Table of maximum atomic spin moment and substitution energy for point defects in crystals that contain silicon

We list 13 point defects in crystals that contain silicon in the table below. Each row shows the maximum atomic spin moment and substitution energy of one crystal. These values were computed with PBEsol in the unnamed plane-wave code.

| crystal | crystal structure | defect | max. spin moment of an atom (μB) | substitution energy (eV) |
|---|---|---|---|---|
| SiGe4SnN8 | I-4 | Al-doped, cell of 28 atoms | 0.095 | -1.3 |
| CsEuSi4 | Pmmm | In-doped, cell of 24 atoms | 6.635 | 0.3 |
| Zn4SiSnO8 | I-4 | Li-doped, cell of 28 atoms | 0.090 | 0.7 |
| WSi2 | I4/mmm | Mn-doped, cell of 27 atoms | 3.093 | 1.9 |
| SiGe3O8 | C2 | Sb-doped, cell of 24 atoms | 0.211 | 2.4 |
| ScInSi2O7 | C2 | Zn-doped, cell of 44 atoms | 0.107 | 2.8 |
| SiGe5N8 | Cc | C-doped, cell of 28 atoms | 0.432 | 3.1 |
| MgSiO3 | C2/c | B-doped, cell of 40 atoms | 0.441 | 3.7 |
| Si3N4 | P6_3/m | C-doped, cell of 28 atoms | 0.356 | 3.8 |
| ZrSiO4 | I4_1/a | B-doped, cell of 60 atoms | 0.112 | 4.2 |
| SiO2 | P1 | Sb-doped, cell of 48 atoms | 0.195 | 6.2 |
| Si3GeO8 | C2 | Sb-doped, cell of 48 atoms | 0.194 | 6.5 |
| HfSiO4 | I4_1/amd | Ru-doped, cell of 48 atoms | 2.441 | 11.1 |

In-doped CsEuSi4 has the largest maximum atomic spin moment in the table, at 6.635 μB. Li-doped Zn4SiSnO8 has the smallest, at 0.090 μB. The substitution energy does not follow the maximum atomic spin moment in any clear way here.

Every defect is neutral. The pure elements serve as the source and sink of the exchanged atoms.